# Point defects in crystals that contain silicon: distance to the site's neighbours and change in volume per atom

For this comparison I took 11 point defects in crystals that contain silicon and calculated their distance to the site's neighbours and change in volume per atom with MACE-MPA-0, using MACE.

```
crystal      crystal structure                                         defect  mean distance to neighbours (Å)  change in volume (%)
Ti3Co3Si2Ge              P-62m                     Ni-doped, cell of 27 atoms                             2.48                 -0.55
Si2Ge3Sn                    Cm                                       8.33% Al                             2.52                  0.65
Si5GeC4                     Cm                      B-doped, cell of 30 atoms                             1.95                  0.98
FeSi                     P2_13                     Al-doped, cell of 32 atoms                             2.56                  1.04
NiPdSi2                 P2_1/m                                       12.5% Ga                             2.56                  1.17
Si                     diamond                     Pb-doped, cell of 54 atoms                             2.60                  1.49
Ge2SiN4                     Pm                                        12.5% O                             1.95                  2.04
Ni2SiO4                 spinel                     Pt-doped, cell of 28 atoms                             2.20                  3.05
Si3Ge3N8                  Imm2                      S-doped, cell of 28 atoms                             2.19                  5.84
SiGe3O8                   Cmmm                     Bi-doped, cell of 24 atoms                             2.11                  7.28
NiSi2                     R-3m  25% Sb, −2% biaxial strain in the (111) plane                             2.94                 16.87
```

Here the change in volume per atom and the distance to the site's neighbours appear to go their own ways. NiSi2 with 25% Sb has the largest change in volume per atom here (16.87 %), while Ni-doped Ti3Co3Si2Ge sits at the other end with -0.55 %. Averaging the change in volume per atom gives 7.03 % for the 3 crystals that contain nickel and 2.35 % for all the others.